**Crystals of four elements: formation energy, density and volume per atom**

Table 1 lists the formation energy, density and volume per atom of 6 crystals of four elements, calculated at the RPBE level with the unnamed plane-wave code. The column of mean atomic masses follows from the composition alone and required no calculation.

```
crystal              formation energy (eV/atom)  density (g/cm³)  mean atomic mass (u)  volume per atom (Å³)
Ba2FeMoO6 (Fm-3m)                       -2.1114            6.265                  52.2                  13.8
NbV2BC2 (P3m1)                          -0.4629            6.211                  38.3                  10.2
Ba2ZnMoO6 (Fm-3m)                       -2.1557            6.246                  53.2                  14.1
NbV2B2C (P-3m1)                         -0.4621            6.013                  38.1                  10.5
TiWCO (R3m)                             -0.9885            9.798                  64.9                  11.0
Mg2Co3Ni3C2 (P-4m2)                     -0.1051            6.328                  42.6                  11.2
```

A higher mean atomic mass is, for most entries, accompanied by a higher density. Exceptions do occur. Ba2ZnMoO6 has a higher mean atomic mass than Mg2Co3Ni3C2 (53.2 u against 42.6 u), yet its density is lower (6.246 g/cm³ against 6.328 g/cm³). A mean density of 7.436 g/cm³ is found for the 3 crystals that contain oxygen, and one of 6.184 g/cm³ for all others.